The table lists the surface energy, density of states near the Fermi level and work function of 12 films that contain carbon, all calculated with PBE in CP2K.

```
crystal,crystal structure,film,surface energy (J/m²),DOS within 0.2 eV of the Fermi level (states/eV per atom),work function (eV)
ZrHfC2(110),P4/mmm,11.6 Å,1.757,0.16,4.24
ZrHfCN(110),P4/mmm,9.2 Å,1.526,0.20,3.13
GePb3C2(11-20),P3m1,6.0 Å,-0.188,0.25,3.59
TiNb2C3(010),Immm,8.9 Å,1.412,0.26,3.84
Ta4WC5(100),I4/m,10.6 Å,2.038,0.33,3.96
Zr2CN(110),P4/mmm,4.7 Å,1.576,0.33,2.80
TiTaC2(11-20),R-3m,7.8 Å,3.569,0.36,3.93
NbC(110),zinc blende,8.6 Å,1.970,0.40,3.97
TaNb2C3(001),Immm,19.0 Å,2.997,0.42,3.84
TaMoCN(11-20),P3m1,4.4 Å,2.803,0.42,4.16
TiNbAlC(11-20),P6_3mc,7.7 Å,2.566,0.62,3.37
Nb2C(11-20),CdI2 type,6.2 Å,3.071,0.85,3.39
```

No crystal in the table had a surface energy above that of TiTaC2(11-20), which was 3.569 J/m², or below that of GePb3C2(11-20), which was -0.188 J/m². In most cases, a higher density of states near the Fermi level went with a higher surface energy. TiNbAlC(11-20) and TiTaC2(11-20) went against this. With a density of states near the Fermi level of 0.62 states/eV per atom, TiNbAlC(11-20) exceeded TiTaC2(11-20), at 0.36 states/eV per atom, yet the surface energy of TiNbAlC(11-20) was 2.566 J/m² and thus lower than the 3.569 J/m² of TiTaC2(11-20). Averaged over the 4 crystals that contain tantalum, the surface energy was 2.852 J/m². For the rest it was 1.711 J/m².